For 11 crystals of space group P4/mmm, the following table gives the Debye temperature, bulk modulus, mean nearest-neighbour distance and Young's modulus as calculated with PBEsol in Quantum ESPRESSO 7.5.

```
crystal  elastic Debye temperature (K)  bulk modulus (GPa)  mean nearest-neighbour distance (Å)  Young's modulus (GPa)
ZrVC2                              795               258.2                               2.1881                    442
Hf2CN                              567               273.6                               2.2757                    497
NiMo                               452               262.4                               2.6000                    269
NbNi2Rh                            490               249.2                               2.6023                    313
CuPt                               294               230.3                               2.6213                    191
TiMo3                              400               237.3                               2.7024                    217
TiGa                               457               129.2                               2.7730                    189
Sc2SbAs                            344                80.7                               2.8104                    115
La2PSe                             301                79.8                               2.9937                    112
BaPbSe2                            195                45.4                               3.1716                     58
Rb2IF                              141                13.3                               3.4027                     18
```

The Young's modulus ranges from 18 GPa for Rb2IF up to 497 GPa for Hf2CN. A higher bulk modulus mostly goes with a higher Young's modulus here, although the trend is not strict. Not all crystals follow this pattern. The bulk modulus is higher for NiMo (262.4 GPa) than for ZrVC2 (258.2 GPa), whereas the Young's modulus of NiMo (269 GPa) is lower than that of ZrVC2 (442 GPa).